## A table of band gap and formation energy for crystals of space group I4_1/amd that contain oxygen

Calculations with PBE, carried out in CP2K, give the band gap and formation energy of the 11 crystals of space group I4_1/amd that contain oxygen listed below. As for the mean atomic mass, it follows from the formula rather than from the calculations.

```
crystal,mean atomic mass (u),band gap (eV),formation energy (eV/atom)
MgO2,18.8,0.0,-0.7944
VPbO4,53.7,0.0,-1.6680
Mn2AlO4,28.7,0.0,-2.0754
NbBO4,28.0,2.7,-2.5248
NaLaO2,48.5,3.1,-2.6226
TaO2,71.0,0.0,-2.6401
NaLuO2,57.5,3.9,-2.7799
LuVO4,48.3,2.9,-2.9886
YVO4,34.0,2.8,-3.0309
LuNbO4,55.3,4.0,-3.0396
LuTaO4,70.0,4.3,-3.1725
```

- Each step of the series LuVO4 2.9 eV, LuNbO4 4.0 eV, LuTaO4 4.3 eV, in which one element is exchanged for the next heavier member of its group, brings a rise in band gap.
- Where the formation energy is higher, the band gap is mostly smaller.
- NbBO4 and TaO2 run against this tendency: the formation energy of NbBO4 is higher (-2.5248 eV/atom against -2.6401 eV/atom), yet its band gap is larger (2.7 eV against 0.0 eV).
- Taken on their own, the 4 crystals that contain lutetium give a mean band gap of 3.8 eV, against 1.2 eV for the rest.
- For NaLaO2, the formation energy is -2.6226 eV/atom and the band gap is 3.1 eV. For TaO2, the formation energy is nearly the same at -2.6401 eV/atom, while the band gap is clearly different at 0.0 eV.